### Summary of surface energy, band gap and mean nearest-neighbour distance for films that contain selenium

Calculated values of surface energy, band gap and mean nearest-neighbour distance are given below for 10 films that contain selenium. All were obtained with PBEsol in Quantum ESPRESSO 7.5.

| crystal | crystal structure | film | surface energy (J/m²) | band gap (eV) | mean nearest-neighbour distance (Å) |
|---|---|---|---|---|---|
| KTiSe2(11-20) | R3m | 7.5 Å | 0.3 | 0.000 | 2.6346 |
| TeSe(110) | P4/mmm | 17.2 Å | 0.2 | 0.000 | 2.8212 |
| HgSe(10-10) | P3_121 | 6.1 Å | 0.3 | 0.753 | 2.5217 |
| Rb2Pd3Se4(010) | Fddd | 8.3 Å | 0.8 | 0.000 | 2.6381 |
| ZnCd3Se4(11-20) | P3m1 | 4.2 Å | 0.3 | 2.251 | 2.4904 |
| Zn3Se2S(100) | Cmc2_1 | 17.6 Å | 0.4 | 1.886 | 2.3498 |
| Zn3Cd2SeS4(11-20) | R3m | 5.9 Å | 0.5 | 1.940 | 2.3450 |
| Ti9Se2(010) | Pbam | 15.3 Å | 1.6 | 0.000 | 2.6277 |
| Sn5Se4S(11-20) | R-3m | 6.3 Å | 0.5 | 0.000 | 2.7304 |
| MgZn2Te2Se(010) | Imm2 | 8.6 Å | 0.4 | 1.497 | 2.5405 |

Crystals with a larger band gap tend to have a smaller mean nearest-neighbour distance, though not without exceptions. An exception is seen for ZnCd3Se4(11-20) and Zn3Se2S(100): ZnCd3Se4(11-20) has the larger band gap of the two (2.251 eV against 1.886 eV), yet its mean nearest-neighbour distance is larger (2.4904 Å against 2.3498 Å).